# Platinum-doped crystals and their calculated change in volume per atom and substitution energy

The table lists the change in volume per atom and substitution energy of 8 platinum-doped crystals, calculated with r2SCAN in the unnamed code.

```
crystal  crystal structure                      defect  change in volume (%)  substitution energy (eV)
In3Ni2               P-3m1  Pt-doped, cell of 30 atoms                 1.346                    −0.830
TiO2              I4_1/amd  Pt-doped, cell of 30 atoms                 0.846                     9.235
Nb                     bcc  Pt-doped, cell of 32 atoms                −0.937                    −1.869
IrRu                    Cm  Pt-doped, cell of 30 atoms                 0.458                     0.402
Ni3Si           Cu3Au type  Pt-doped, cell of 32 atoms                 1.888                     0.140
NbN              NiAs type  Pt-doped, cell of 36 atoms                 0.734                     5.396
AlNi             CsCl type  Pt-doped, cell of 32 atoms                 0.743                     0.689
Cr3Ir                Pm-3n  Pt-doped, cell of 32 atoms                 0.230                     0.283
```

Among the crystals listed, Pt-doped Ni3Si has the largest change in volume per atom (1.888 %) and Pt-doped Nb the smallest (−0.937 %). No clear relation between substitution energy and change in volume per atom is evident in this table. A mean change in volume per atom of 1.326 % is found for the 3 entries that contain nickel, as against 0.266 % for the others.